### Calculated density of states near the Fermi level and volume per atom for crystals that contain selenium

What this table holds is the density of states near the Fermi level and volume per atom of 18 crystals that contain selenium. None of it is measured: every value comes from r2SCAN+D3(BJ) calculations run in VASP. Whether all of these crystals can be made is not something this kind of calculation shows, and some of them exist only on paper.

```
crystal,structure,DOS within 0.2 eV of the Fermi level (states/eV per atom),volume per atom (Å³)
ReMoSeS3,Pm,0.508,18.3
NiSe2,P6_3mc,0.420,18.4
TiSeS,P-3m1,0.216,20.3
ReMoSe4,P-6m2,0.603,20.5
TaPt2Se4S2,P3m1,0.259,21.2
HfTaSe2S2,P2/m,0.332,22.1
TaSn2SeS5,P3m1,0.236,22.2
TiSe2,R-3m,0.214,22.5
TaSnSeS3,Pm,0.390,23.0
NbSnSe2S2,Cm,0.412,23.4
NbMoTe2Se2,P3m1,0.525,23.6
NbRhTe2Se2,Pm,0.142,24.0
HfSnSe2S2,P2/m,0.088,24.5
GaIn2SeS3,P3m1,0.424,24.7
GaSbTeSe2,Cm,0.102,26.2
Sn2TeSe3,P3m1,0.490,26.9
Hf2SnTe2Se4,P3m1,0.119,27.2
YNbTe2Se2,P-6m2,0.902,27.4
```

As far as this table goes, the volume per atom and the density of states near the Fermi level have no clear connection. Of the crystals here, 3 contain molybdenum. Their mean density of states near the Fermi level is 0.545 states/eV per atom, against 0.316 states/eV per atom for the others. If you run down the column, YNbTe2Se2 has the highest density of states near the Fermi level at 0.902 states/eV per atom, and HfSnSe2S2 has the lowest at 0.088 states/eV per atom.